Films with (010) faces that contain silicon: calculated mean nearest-neighbour distance and work function

For 6 films with (010) faces that contain silicon we calculated the mean nearest-neighbour distance and work function with PBEsol, using SIESTA, and the results are collected in the table below.

| crystal | crystal structure | film | mean nearest-neighbour distance (Å) | work function (eV) |
|---|---|---|---|---|
| NiSi2P3(010) | Imm2 | 11.1 Å | 2.25 | 5.505 |
| SrZn2Si2(010) | Imm2 | 4.4 Å | 2.60 | 3.584 |
| TiVSi4(010) | Amm2 | 3.5 Å | 2.48 | 4.426 |
| CoNiSiGe(010) | Pmc2_1 | 11.6 Å | 2.27 | 4.054 |
| PtSi(010) | Pnma | 7.3 Å | 2.38 | 4.890 |
| TiSi(010) | Pnma | 5.5 Å | 2.44 | 3.971 |

The largest work function in the table belongs to NiSi2P3(010), at 5.505 eV, while SrZn2Si2(010) has the smallest, at 3.584 eV. As a rule, though not in every case, the crystals with a larger mean nearest-neighbour distance are those with a smaller work function. A counterexample is TiVSi4(010), whose mean nearest-neighbour distance (2.48 Å) is larger than that of CoNiSiGe(010) (2.27 Å) but whose work function (4.426 eV) is larger than the value for CoNiSiGe(010) (4.054 eV).